We calculate the shear modulus and band gap of 6 crystals of space group P-3m1 that contain sulfur with vdW-DF-C09, running SIESTA 5.4.2, and collect the results in this table. Unlike the other columns, the mean atomic mass follows from the formula rather than from the calculations.

```
crystal   mean atomic mass (u)  shear modulus (GPa)  band gap (eV)
CdAg2S2                  78.45                11.14           0.00
Ag2PbS2                  97.41                20.64           0.30
NbSn3S8                  58.79                23.51           0.00
HfSeS                    96.51                29.93           0.26
Sc2Zn2S5                 42.33                35.44           1.23
PtSeS                   102.04                39.48           0.00
```

In these data, the shear modulus does not follow the band gap in any clear way. The shear modulus ranges from 11.14 GPa for CdAg2S2 to 39.48 GPa for PtSeS.